Listed are 7 crystals that contain molybdenum with their band gaps, as calculated with TPSS in VASP. Structural relaxation preceded these calculations and was done with rev-vdW-DF2. Unlike the other columns, the mean atomic mass comes from the formula alone.

```
crystal,band gap (eV),mean atomic mass (u)
MoSnTe4 (P-6m2),0.000,120.84
MoTeSe (P-3m1),0.442,100.84
NbW2MoSe8 (Pmm2),0.000,99.03
WMoSe2S2 (P3m1),0.822,83.64
MoSeS (P-6m2),0.658,68.99
WMoS4 (Pmma),0.887,68.01
MoS2 (P6_3/mmc),0.886,53.36
```

A higher mean atomic mass generally goes with a smaller band gap in this set. MoTeSe departs from this. Its mean atomic mass is higher than that of NbW2MoSe8 (100.84 u against 99.03 u), yet its band gap is larger (0.442 eV against 0.000 eV). Of the crystals listed, 4 contain sulfur. Their mean band gap is 0.813 eV, compared with 0.147 eV for the others. MoTeSe and NbW2MoSe8 have nearly the same mean atomic mass (100.84 u and 99.03 u) but clearly different band gap (0.442 eV and 0.000 eV).